We calculated minimum direct gap, density and mean nearest-neighbour distance for 7 crystals of space group Pm-3m that contain oxygen with PBE. Quantum ESPRESSO was used for all runs. The results are listed below.

| crystal | minimum direct gap (eV) | density (g/cm³) | mean nearest-neighbour distance (Å) |
|---|---|---|---|
| Mg3ZnO4 | 3.2 | 4.297 | 2.14 |
| K3BrO | 0.9 | 2.418 | 2.85 |
| K3AuO | 0.6 | 3.659 | 2.88 |
| Na3IO | 2.0 | 3.321 | 2.56 |
| Li8Se3O | 2.4 | 2.778 | 2.33 |
| K3IO | 1.0 | 2.784 | 2.91 |
| Ba7CaZr8O24 | 3.2 | 5.845 | 2.28 |

In most cases, the crystal with the larger mean nearest-neighbour distance has the smaller minimum direct gap. The tendency does not hold for K3IO and K3BrO. Here K3IO has the larger mean nearest-neighbour distance, 2.91 Å against 2.85 Å, but a larger minimum direct gap, 1.0 eV against 0.9 eV. Averaged over the 3 crystals that contain potassium, the minimum direct gap is 0.8 eV. Over the remaining crystals it is 2.7 eV.